## Results for crystals of space group I4/mmm: Fermi velocity and formation energy

For 9 crystals of space group I4/mmm, the Fermi velocity and formation energy were calculated with PBE+D3(BJ) using GPAW 26.7.0 and are given below.

\begin{tabular}{lrr}
\hline
crystal & mean Fermi velocity (×10⁵ m/s) & formation energy (eV/atom) \\
\hline
CrN & 3.2 & -0.21 \\
PdP2 & 5.4 & 0.14 \\
PtAs2 & 6.9 & 0.02 \\
PtSb2 & 7.5 & -0.13 \\
PtBi2 & 7.9 & -0.13 \\
PtSn2 & 8.6 & -0.27 \\
CuSn2 & 10.1 & 0.06 \\
Al2Cu & 11.3 & -0.09 \\
In2Cu & 12.4 & 0.10 \\
\hline
\end{tabular}

Across these crystals, the formation energy does not follow the Fermi velocity in any evident way.